Calculations with optB88-vdW in CP2K have given us the mean nearest-neighbour distance, band gap and density of 13 crystals that contain caesium, which are set out in the table below. No calculation stands behind the mean atomic mass, which we obtained from the formula of each crystal. These results leave open whether every one of the crystals can be produced, since some of them exist only as calculated structures.

| crystal | mean nearest-neighbour distance (Å) | band gap (eV) | density (g/cm³) | mean atomic mass (u) |
|---|---|---|---|---|
| Cs3BrCl2 (P-3m1) | 3.603 | 4.9 | 4.1 | 91.59 |
| CsLiF2 (P4/mmm) | 2.788 | 3.9 | 3.3 | 44.46 |
| Cs2ScAgCl6 (Fm-3m) | 2.757 | 3.3 | 3.7 | 63.13 |
| Cs2PtH3F3 (Fmm2) | 2.081 | 2.3 | 5.1 | 57.88 |
| CsRbH2 (P4/mmm) | 3.088 | 2.1 | 3.1 | 55.10 |
| Cs2PtCl6 (Fm-3m) | 2.644 | 1.7 | 4.2 | 74.84 |
| Cs2PtCl3F3 (Fmm2) | 2.408 | 1.7 | 4.6 | 69.36 |
| CsGeI2Br (Pmmm) | 3.148 | 1.7 | 4.5 | 107.85 |
| Cs2Pt3S4 (Fmmm) | 2.672 | 1.5 | 6.7 | 108.81 |
| Cs2Pd3S4 (Fmmm) | 2.667 | 1.3 | 4.9 | 79.26 |
| Cs2PtBr6 (Fm-3m) | 2.813 | 1.0 | 5.1 | 104.48 |
| CsSnI3 (cubic perovskite) | 3.405 | 0.6 | 4.2 | 126.46 |
| Cs2PtI3F3 (Fmm2) | 2.537 | 0.2 | 5.1 | 99.84 |

The table suggests that a higher mean atomic mass goes, more often than not, with a smaller band gap. The comparison between Cs3BrCl2 and CsRbH2 runs the other way. Although the mean atomic mass of Cs3BrCl2 is higher, at 91.59 u against 55.10 u, its band gap is larger, at 4.9 eV against 2.1 eV. Another pair that departs from the tendency is CsGeI2Br and Cs2Pd3S4. Although the mean atomic mass of CsGeI2Br is higher, at 107.85 u compared with 79.26 u, its band gap is larger, with 1.7 eV against 1.3 eV for Cs2Pd3S4. The 3 crystals that contain iodine have a mean band gap of 0.8 eV, against 2.4 eV for the remaining ones. The largest band gap in the table belongs to Cs3BrCl2 (4.9 eV), and the smallest to Cs2PtI3F3 (0.2 eV).